Below you'll find 13 crystals that contain bismuth with their densities. These are calculated values. The method was r2SCAN, run in VASP. Unlike the other columns, the mean atomic mass is fixed by the formula.

| crystal | structure | density (g/cm³) | mean atomic mass (u) |
|---|---|---|---|
| Rh2Bi2O7 | Fd-3m | 8.98 | 66.9 |
| Cs2RbBiCl6 | Fm-3m | 3.33 | 77.3 |
| Bi4AsIO4 | C2/m | 8.99 | 110.2 |
| Bi5Sb3 | R3m | 8.38 | 176.3 |
| BiAsO4 | I4_1/a | 7.62 | 58.0 |
| AlInBi2 | P3m1 | 6.54 | 139.9 |
| In3BiP2 | I-4m2 | 5.77 | 102.6 |
| Bi3SbTe5Se | Cm | 7.01 | 146.6 |
| AgHgBiS3 | Cc | 7.09 | 102.3 |
| Cd2Sn2Bi3Sb | C2 | 6.73 | 151.4 |
| Cs4Bi2AsCl3 | Cm | 3.83 | 113.1 |
| BaBiO3 | Fm-3m | 7.81 | 78.9 |
| Cs2AgBiI4Br2 | I4/mmm | 4.95 | 125.0 |

The highest density belongs to Bi4AsIO4, with 8.99 g/cm³. The lowest belongs to Cs2RbBiCl6, with 3.33 g/cm³. In this set, the mean atomic mass doesn't follow the density in any clear direction. The 3 crystals that contain caesium have a mean density of 4.04 g/cm³. The others average 7.49 g/cm³.

Whether every crystal here can be made is a separate question. These calculations do not answer it, and some of the crystals exist only on paper.